The table lists the maximum zone-centre phonon frequency without LO shift, lattice parameter a and minimum direct gap of 6 crystals of space group P-6m2 that contain sulfur. All values were calculated with PBE+D3(BJ) in VASP 6.6.1.

| crystal | max. phonon at Γ, no LO shift (cm⁻¹) | a (Å) | minimum direct gap (eV) |
|---|---|---|---|
| CrMoS4 | 499 | 3.086 | 0.72 |
| WMo3S8 | 469 | 3.149 | 1.58 |
| WMoS4 | 467 | 3.151 | 1.55 |
| W3MoS8 | 467 | 3.152 | 1.50 |
| Al2SeS | 484 | 3.636 | 2.35 |
| InS | 289 | 3.880 | 0.75 |

No clear trend links the minimum direct gaps to the lattice parameters a in these data. Among these crystals, Al2SeS has the largest minimum direct gap (2.35 eV) and CrMoS4 the smallest minimum direct gap (0.72 eV).